I calculated the density, mean nearest-neighbour distance and formation energy of 9 crystals of space group Immm with LDA. The program used was SIESTA 5.4.2. The results are collected in the table.

```
crystal,density (g/cm³),mean nearest-neighbour distance (Å),formation energy (eV/atom)
VPd2,10.808,2.64,-0.320
Ni3Ru2Si10,5.397,2.33,-0.437
TaNb2CN2,10.663,2.17,-1.317
ZnHg2TeSe2,9.348,2.75,-0.217
VNi2,8.746,2.46,-0.282
VPt2,17.548,2.66,-0.587
ZnCd2TeSe2,7.253,2.74,-0.341
Sc3RuC4,5.361,1.87,-0.604
Sc3Al2N5,4.369,2.09,-2.204
```

Crystals with a larger mean nearest-neighbour distance tend to have a higher formation energy as well. This is a general trend and not a strict rule. Comparing VPt2 and VNi2 shows an exception. The mean nearest-neighbour distance is larger for VPt2 (2.66 Å) than for VNi2 (2.46 Å). The formation energy, however, is lower for VPt2 (−0.587 eV/atom) than for VNi2 (−0.282 eV/atom). In the series VNi2 −0.282 eV/atom, VPd2 −0.320 eV/atom, VPt2 −0.587 eV/atom, one element is replaced by the next one down its group. Each step decreases the formation energy. The formation energy ranges from −2.204 eV/atom for Sc3Al2N5 to −0.217 eV/atom for ZnHg2TeSe2.